# Crystals of space group R-3m: densities of states near the Fermi level

Below you will find 8 crystals of space group R-3m. Their densities of states near the Fermi level were computed with LDA in GPAW. Structure relaxation was done beforehand, using PBEsol. The mean atomic mass column is not computed by the method. It is fixed by the formula of each crystal.

| crystal | DOS within 0.2 eV of the Fermi level (states/eV per atom) | mean atomic mass (u) |
|---|---|---|
| NiIrSi4 | 0.228 | 60.54 |
| Al2AsP | 0.320 | 39.96 |
| Zn4AgPd3 | 0.375 | 86.08 |
| InCu | 0.398 | 89.18 |
| Ga2AsP | 0.465 | 61.34 |
| In2AsP | 0.532 | 83.88 |
| CoNiC4 | 0.542 | 27.61 |
| Mn2GaNi4Pb | 0.634 | 77.70 |

Knowing the mean atomic mass of one of these crystals tells you little about its density of states near the Fermi level. NiIrSi4 and Ga2AsP almost match in mean atomic mass, at 60.54 u and 61.34 u, but differ clearly in density of states near the Fermi level, at 0.228 states/eV per atom and 0.465 states/eV per atom.